We consider 13 films that contain germanium. Their surface energy and mean nearest-neighbour distance were calculated at the PBEsol level with GPAW and are listed in the table.

```
crystal          crystal structure    film  surface energy (J/m²)  mean nearest-neighbour distance (Å)
RhGe(001)                    P2_13   7.3 Å                   1.34                               2.4783
ZrGeSb(101)                 P4/nmm  13.8 Å                   1.36                               2.7928
Hf3Ge2(100)                 P4/mbm   7.1 Å                   2.38                               2.6877
HgGeSe2(100)                Pmn2_1   3.9 Å                   0.22                               2.4839
Sr2Ge(010)                    Pnma   5.1 Å                   0.47                               3.0511
ScGe(001)                     Cmcm   9.3 Å                   1.38                               2.6427
LiTlGe(10-10)               P6_3mc  11.7 Å                   0.52                               2.7260
Si3Ge3C2(11-20)               P3m1   5.0 Å                   0.77                               2.0453
Co3Ge2(11-20)                P-6m2   3.9 Å                   1.62                               2.3852
Ru2SiGe(100)                  P2_1   9.5 Å                   2.05                               2.4348
Ca2GeSn(010)                  Amm2   4.6 Å                   0.82                               2.8782
Si2GeC(100)                  P-4m2  15.6 Å                   0.49                               2.0628
Ge4TeSeS2(010)                  Cm   5.9 Å                   0.41                               2.4458
```

Sorting the crystals by surface energy does not bring any clear order into their mean nearest-neighbour distances.